Below are 15 crystals of space group Amm2. For each, the volume per atom, formation energy and effective electron mass are given. The values come from rev-vdW-DF2 calculations in VASP 6.6.1.

```
crystal    volume per atom (Å³)  formation energy (eV/atom)  electron mass (mₑ)
GaB2N3                   10.305                      -0.893                0.56
MgGeO2                   11.816                      -1.847                0.44
NbInF8                   12.743                      -2.885                0.65
Al2B4P3N3                13.902                      -0.339                0.64
MgGe3O4                  14.651                      -1.555                0.42
NbSn2SbO6                16.590                      -1.830                0.41
MgSn3O4                  17.826                      -1.699                0.33
Ge2SeS                   21.605                      -0.279                0.24
Co2Br5Cl                 24.596                      -0.643                1.18
Sn2SeS                   25.480                      -0.517                0.19
Pb2SeS                   27.369                      -0.568                0.14
InAgBrCl                 27.790                      -0.671                0.41
NaInBrCl                 29.188                      -1.328                0.41
In2BrCl                  30.782                      -0.917                0.24
In2IBr                   34.800                      -0.789                0.22
```

The volume per atom and the effective electron mass tend to move in opposite directions. A larger volume per atom usually comes with a smaller effective electron mass. An exception: Co2Br5Cl has a larger volume per atom than MgGeO2 (24.596 Å³ against 11.816 Å³). Its effective electron mass is larger all the same (1.18 mₑ against 0.44 mₑ). The effective electron mass is largest for Co2Br5Cl, 1.18 mₑ, and smallest for Pb2SeS, 0.14 mₑ. The effective electron mass decreases step by step in Ge2SeS 0.24 mₑ, Sn2SeS 0.19 mₑ, Pb2SeS 0.14 mₑ. Only one element changes, down the group.